**Ionisation energy and surface energy of films with (101) faces**

The table lists the ionisation energy and surface energy of 14 films with (101) faces. All values were calculated with PBEsol in GPAW.

```
crystal,crystal structure,film,ionisation energy (eV),surface energy (J/m²)
Ca4SiGe(101),P4/mmm,12.3 Å,2.87,0.536
LiCuS(101),P4_2/mmc,12.7 Å,3.55,0.315
LaBiSe2O(101),P4/nmm,7.9 Å,4.25,0.640
BaZn2As2(101),I4/mmm,11.7 Å,4.44,0.644
Bi2SeO2(101),I4/mmm,11.1 Å,4.63,0.496
GaTlTe2(101),I4/mcm,10.5 Å,4.66,0.379
InTe(101),I4/mcm,5.4 Å,4.67,0.219
SrNi2As2(101),I4/mmm,3.8 Å,4.75,0.882
NaInTe2(101),I4/mcm,8.1 Å,4.97,0.423
ZnGa2S4(101),I-42m,18.6 Å,6.28,0.648
Zr4HfO10(101),I4/m,8.5 Å,6.37,1.198
HfO2(101),P4_2/nmc,11.7 Å,6.82,1.223
BaSrCl4(101),P4/mmm,12.3 Å,7.12,0.195
SrCaF4(101),P4/mmm,6.5 Å,7.71,0.373
```

There is no clear link between the surface energy and the ionisation energy in this set. Group the crystals by whether they contain oxygen. There are 4 that do, with a mean surface energy of 0.889 J/m². The others have a mean surface energy of 0.461 J/m².